# Calculated density, maximum atomic spin moment and band gap of crystals that contain oxygen

We calculated the density, maximum atomic spin moment and band gap of 7 crystals that contain oxygen. The calculations used r2SCAN and were run in the unnamed plane-wave code.

```
crystal     structure  density (g/cm³)  max. spin moment of an atom (μB)  band gap (eV)
RuPbO3           Imma            9.563                               1.1            0.0
LaGdV2O6       P4/mmm            7.069                               7.0            0.0
TiFe2BiO6          R3            6.645                               3.7            0.0
La2TiFeO6       Fm-3m            6.542                               3.6            0.0
BaCaGaRuO6      F-43m            6.107                               1.7            0.8
KCrO2            C2/m            4.276                               2.4            2.6
FeBO3            R-3c            4.212                               4.0            0.8
```

At the top of the range in density is RuPbO3, with 9.563 g/cm³. At the bottom is FeBO3, with 4.212 g/cm³. As a tendency, the band gap is smaller in crystals whose density is higher. KCrO2 and FeBO3 break the tendency. With 4.276 g/cm³, KCrO2 has a higher density than FeBO3, which has 4.212 g/cm³. Yet the band gap of KCrO2, 2.6 eV, is larger than that of FeBO3, 0.8 eV. Compare KCrO2 (density 4.276 g/cm³, band gap 2.6 eV) with FeBO3 (density 4.212 g/cm³, band gap 0.8 eV). The densities nearly match, the band gaps do not.